This page collects the calculated maximum atomic spin moments of 8 crystals that contain nickel, obtained with r2SCAN0 in VASP 6.6.1. Structures come from an earlier relaxation with rev-vdW-DF2. The mean atomic mass column is derived from the formula, not computed.

```
crystal	structure	max. spin moment of an atom (μB)	mean atomic mass (u)
Ni3BrCl5	Cm	1.695	48.1
CoNi2BrCl5	Cm	2.707	48.2
Co2NiBrCl5	Cm	2.719	48.2
NiSnCl6	R3	1.703	48.8
NiBr2	R-3m	1.659	72.8
NiSnBr6	R3	1.669	82.1
NiI2	R-3m	1.572	104.2
NiSnI6	R3	1.590	117.4
```

Co2NiBrCl5 tops the table in maximum atomic spin moment with 2.719 μB, while NiI2 is at the bottom with 1.572 μB. Where the maximum atomic spin moment is larger, the mean atomic mass is usually lower. Compare CoNi2BrCl5 and Ni3BrCl5: the maximum atomic spin moment of CoNi2BrCl5 is larger (2.707 μB against 1.695 μB), but its mean atomic mass is higher (48.2 u against 48.1 u). With one element replaced by the next in its group, the maximum atomic spin moment goes down each time: NiSnCl6 1.703 μB, NiSnBr6 1.669 μB, NiSnI6 1.590 μB. Of the crystals, 4 contain chlorine. Their mean maximum atomic spin moment is 2.206 μB, against 1.623 μB for the others. Ni3BrCl5 (1.695 μB) and NiSnBr6 (1.669 μB) hardly differ in maximum atomic spin moment, but their mean atomic mass is 48.1 u and 82.1 u.